**A computational survey of Fermi velocity and density of states near the Fermi level in crystals of three elements**

Calculated values of the Fermi velocity and density of states near the Fermi level are presented for 13 crystals of three elements. The calculations were carried out with VASP at the PBEsol level. The mean atomic mass listed in the table is obtained from the composition alone and not from the calculations.

```
crystal                mean atomic mass (u)  mean Fermi velocity (×10⁵ m/s)  DOS within 0.2 eV of the Fermi level (states/eV per atom)
TiCrN2 (P4/mmm)                        32.0                            4.92                                                      0.394
MnAl2Ru (P4/mmm)                       52.5                            3.63                                                      0.591
TiAlMo (half-Heusler)                  56.9                            2.31                                                      1.406
MnFeCo2 (Pmmm)                         57.2                            2.52                                                      1.294
Cu2AsCl (P3m1)                         59.4                            4.99                                                      0.374
TiZn2Co (P4/mmm)                       59.4                            2.89                                                      0.935
TiVGe2 (Pmmm)                          61.0                            3.71                                                      0.715
LiAg2Si (Heusler)                      62.7                           11.14                                                      0.237
TaNbC2 (Pmm2)                          74.5                            3.56                                                      0.807
CuAgSn2 (Pmm2)                        102.2                            9.28                                                      0.370
Ag2PtSn (F-43m)                       132.4                            9.57                                                      0.347
AuBiSe2 (P3m1)                        141.0                            4.46                                                      0.259
HfRu2W (Pmmm)                         141.1                            3.85                                                      0.990
```

A higher Fermi velocity is, for the most part, accompanied by a lower density of states near the Fermi level. One exception is Cu2AsCl relative to AuBiSe2. The Fermi velocity is 4.99 ×10⁵ m/s for Cu2AsCl and 4.46 ×10⁵ m/s for AuBiSe2, but the density of states near the Fermi level of Cu2AsCl, 0.374 states/eV per atom, is higher than the 0.259 states/eV per atom of AuBiSe2. The mean Fermi velocity is 10.00 ×10⁵ m/s for the 3 crystals that contain silver and 3.68 ×10⁵ m/s for all others. Across the table, the Fermi velocity spans from 2.31 ×10⁵ m/s in TiAlMo up to 11.14 ×10⁵ m/s in LiAg2Si.